The table lists the band gap, ionisation energy, mean nearest-neighbour distance and electron affinity of 10 films with (001) faces that contain sulfur, calculated with PBEsol in GPAW 26.7.0.

<table>
<tr><th>crystal</th><th>crystal structure</th><th>film</th><th>band gap (eV)</th><th>ionisation energy (eV)</th><th>mean nearest-neighbour distance (Å)</th><th>electron affinity (eV)</th></tr>
<tr><td>Ge3Sn3S4O8(001)</td><td>–</td><td>8 Å, S at the surface</td><td>0.46</td><td>6.23</td><td>1.995</td><td>5.77</td></tr>
<tr><td>CdBiS2Cl(001)</td><td>Pnma</td><td>12.5 Å</td><td>0.99</td><td>5.12</td><td>2.555</td><td>4.14</td></tr>
<tr><td>InS(001)</td><td>Pnnm</td><td>7.9 Å</td><td>1.25</td><td>5.56</td><td>2.530</td><td>4.31</td></tr>
<tr><td>CaSO4(001)</td><td>Cmcm</td><td>3.5 Å</td><td>4.94</td><td>6.86</td><td>1.640</td><td>1.93</td></tr>
<tr><td>Na3PS4(001)</td><td>I-43m</td><td>17.3 Å</td><td>2.30</td><td>5.71</td><td>2.347</td><td>3.40</td></tr>
<tr><td>CdS(001)</td><td>rock salt</td><td>10.8 Å</td><td>0.30</td><td>5.19</td><td>2.643</td><td>4.89</td></tr>
<tr><td>SrS(001)</td><td>–</td><td>15 Å, Sr at the surface</td><td>2.35</td><td>4.58</td><td>2.962</td><td>2.23</td></tr>
<tr><td>SnPb2S3(001)</td><td>Immm</td><td>12.4 Å</td><td>0.58</td><td>3.99</td><td>2.723</td><td>3.41</td></tr>
<tr><td>PbS(001)</td><td>rock salt</td><td>14.8 Å</td><td>0.63</td><td>4.27</td><td>2.818</td><td>3.64</td></tr>
<tr><td>MgZnS2(001)</td><td>–</td><td>10 Å, Zn at the surface</td><td>0.38</td><td>5.72</td><td>2.451</td><td>5.35</td></tr>
</table>

The ionisation energy tends to be lower where the mean nearest-neighbour distance is larger. SrS(001) and SnPb2S3(001) go against this. SrS(001) has the larger mean nearest-neighbour distance (2.962 Å against 2.723 Å), yet its ionisation energy is higher: 4.58 eV against 3.99 eV. CaSO4(001) has the highest ionisation energy in the table, 6.86 eV, and SnPb2S3(001) the lowest, 3.99 eV.